**Listing of band gaps for crystals of space group P2_1/c**

Runs with PBEsol in FLEUR MaX-R8.1 give the band gaps of 9 crystals of space group P2_1/c shown below. These calculations use structures relaxed earlier with r2SCAN. The mean atomic mass is not a calculated result. It follows from the formula.

| crystal | band gap (eV) | mean atomic mass (u) |
|---|---|---|
| Ag2Te | 0.00 | 114 |
| NiIrGe2 | 0.00 | 99 |
| WO2 | 0.00 | 72 |
| HfO2 | 4.01 | 70 |
| YTaO4 | 2.76 | 56 |
| ScTaO4 | 2.65 | 48 |
| Cd2SiGeO6 | 1.88 | 42 |
| ZrO2 | 3.58 | 41 |
| ScOF | 4.48 | 27 |

Crystals with a higher mean atomic mass tend to have a smaller band gap. Compare HfO2 with Cd2SiGeO6: the mean atomic mass of HfO2 is higher at 70 u (against 42 u), but its band gap of 4.01 eV is larger than the 1.88 eV of Cd2SiGeO6.